## Crystals of space group P4/mmm: calculated density, lattice parameter a and maximum atomic spin moment

We calculated the density, lattice parameter a and maximum atomic spin moment of 6 crystals of space group P4/mmm with MS2 in VASP. The results are collected in the table.

```
crystal    density (g/cm³)  a (Å)  max. spin moment of an atom (μB)
ZrCrN2               6.662  3.123                              2.58
MnAl                 5.365  2.789                              1.88
Ba2NbRuO6            6.960  4.080                              0.83
Co2AgIr             12.934  3.830                              2.15
FePd                10.083  2.675                              3.05
TaRuPb2O6           10.210  4.014                              0.76
```

As a tendency, the maximum atomic spin moment is smaller for the crystals with a larger lattice parameter a. ZrCrN2 and MnAl run against this tendency. The lattice parameter a is 3.123 Å for ZrCrN2 and 2.789 Å for MnAl, but the maximum atomic spin moment of ZrCrN2, 2.58 μB, is larger than that of MnAl, 1.88 μB. Among these crystals, the maximum atomic spin moment is largest for FePd, at 3.05 μB, and smallest for TaRuPb2O6, at 0.76 μB.